The table below lists the maximum gap near the Fermi level and change in volume per atom of 10 point defects in crystals that contain oxygen, all calculated with PBE in the unnamed code.

| crystal | crystal structure | defect | max. gap near the Fermi level (eV) | change in volume (%) |
|---|---|---|---|---|
| GeSnP4O14 | P1 | 25% Si | 3.8 | 3.75 |
| BaZrO3 | I4/mcm | Sc-doped, cell of 30 atoms | 3.2 | 0.05 |
| Ga2O3 | Ia-3 | H-doped, cell of 40 atoms | 2.4 | 1.63 |
| TiSi2O6 | C2 | N-doped, cell of 36 atoms | 2.7 | 0.88 |
| ZrTiPb2O6 | I4mm | In-doped, cell of 30 atoms | 0.6 | 1.44 |
| MgZn3O4 | Cm | Al-doped, cell of 32 atoms | 1.1 | -0.06 |
| HfTiPb2O6 | P4mm | Ga-doped, cell of 30 atoms | 1.1 | -0.43 |
| Sc2ZnGeO6 | R3 | 2.38% F | 2.9 | -0.73 |
| Mg2Zn3O5 | R-3m | 11.1% Cu | 0.7 | 0.09 |
| ScInSiGeO7 | P1 | N-doped, cell of 33 atoms | 1.7 | 0.88 |

Of all the crystals in the table, GeSnP4O14 with 25% Si has the largest change in volume per atom, 3.75 %, and Sc2ZnGeO6 with 2.38% F the smallest, -0.73 %. The maximum gap near the Fermi level and the change in volume per atom do not appear to be related in any clear way here. Splitting the table in two, we find a mean change in volume per atom of -0.23 % for the 3 crystals that contain zinc and of 1.17 % for the rest.